The Young's modulus and Poisson's ratio of 10 crystals of space group R-3m were calculated with PBE, using the unnamed plane-wave code, and are collected in the table.

```
crystal     Young's modulus (GPa)  Poisson's ratio
Cu3AgO2                        28           0.4293
Ge3Sn3P8                       31           0.4214
AlRh                          177           0.3261
Zn2Cr3AlS8                    112           0.2864
Sc3GaN4                       286           0.2610
KBiTe2                         36           0.2582
KBiS2                          57           0.2497
Sc3InN4                       304           0.2329
CsTe2O6                       162           0.2298
Sc3AlN4                       354           0.2164
```

In most cases, the Young's modulus is lower where the Poisson's ratio is higher. AlRh and KBiTe2 depart from this tendency. AlRh has the higher Poisson's ratio (0.3261 against 0.2582), yet its Young's modulus (177 GPa) is higher than that of KBiTe2 (36 GPa). Another exception is found in Sc3GaN4 relative to KBiS2: the Poisson's ratio is higher for Sc3GaN4 (0.2610 versus 0.2497), whereas the Young's modulus is higher for Sc3GaN4 (286 GPa versus 57 GPa). The 3 crystals that contain nitrogen have a mean Poisson's ratio of 0.2368, the others one of 0.3144. For Sc3AlN4 0.2164, Sc3GaN4 0.2610, Sc3InN4 0.2329, which differ only in one element taken down a group, the Poisson's ratio rises at some steps and falls at others.